# Calculated Debye temperature, elastic constant C13 and lattice parameter a of crystals with the wurtzite structure

The data cover 10 crystals with the wurtzite structure. Their Debye temperature, elastic constant C13 and lattice parameter a were computed in SIESTA 5.4.2 at the PBE level.

```json
[
  {"crystal": "AlP", "elastic Debye temperature (K)": 532.33, "C13 (GPa)": 39, "a (Å)": 3.9038},
  {"crystal": "BN", "elastic Debye temperature (K)": 1896.90, "C13 (GPa)": 57, "a (Å)": 2.5600},
  {"crystal": "HgSe", "elastic Debye temperature (K)": 144.57, "C13 (GPa)": 42, "a (Å)": 4.4158},
  {"crystal": "SiGe", "elastic Debye temperature (K)": 446.20, "C13 (GPa)": 25, "a (Å)": 3.9683},
  {"crystal": "GaAs", "elastic Debye temperature (K)": 312.80, "C13 (GPa)": 20, "a (Å)": 4.0822},
  {"crystal": "GaP", "elastic Debye temperature (K)": 423.01, "C13 (GPa)": 32, "a (Å)": 3.9066},
  {"crystal": "BP", "elastic Debye temperature (K)": 1051.25, "C13 (GPa)": 24, "a (Å)": 3.2238},
  {"crystal": "MgSe", "elastic Debye temperature (K)": 262.58, "C13 (GPa)": 32, "a (Å)": 4.2897},
  {"crystal": "ZnTe", "elastic Debye temperature (K)": 217.09, "C13 (GPa)": 30, "a (Å)": 4.4195},
  {"crystal": "InP", "elastic Debye temperature (K)": 290.43, "C13 (GPa)": 32, "a (Å)": 4.2249}
]
```

The elastic constant C13 ranges from 20 GPa for GaAs to 57 GPa for BN. Knowing the lattice parameter a of a crystal here gives no clear hint about its elastic constant C13.